### Volume per atom and formation energy for crystals of space group Immm that contain aluminium

The volume per atom and formation energy of 9 crystals of space group Immm that contain aluminium were calculated with PBE in VASP and are listed below. The column of mean atomic mass is derived from the formula alone.

| crystal | volume per atom (Å³) | formation energy (eV/atom) | mean atomic mass (u) |
|---|---|---|---|
| Al2Sn | 20.8 | 0.16 | 57.6 |
| HoCr6Al6 | 14.8 | -0.11 | 49.1 |
| Dy6AlFe2 | 24.8 | -0.13 | 123.7 |
| ZrCr6Al4Ga2 | 14.4 | -0.14 | 50.0 |
| Lu6AlCo2 | 22.6 | -0.30 | 132.7 |
| Y3Al7Fe4 | 17.1 | -0.34 | 48.5 |
| ZrAl6Fe6 | 13.7 | -0.40 | 45.2 |
| TbAl6Co6 | 13.6 | -0.43 | 51.9 |
| ErAl6Co6 | 13.5 | -0.44 | 52.5 |

Volume per atom and formation energy mostly rise together: a larger volume per atom usually means a higher formation energy. An exception: the volume per atom of Lu6AlCo2 is larger than that of HoCr6Al6 (22.6 Å³ against 14.8 Å³), but its formation energy is lower (-0.30 eV/atom against -0.11 eV/atom). The formation energy is highest for Al2Sn (0.16 eV/atom) and lowest for ErAl6Co6 (-0.44 eV/atom).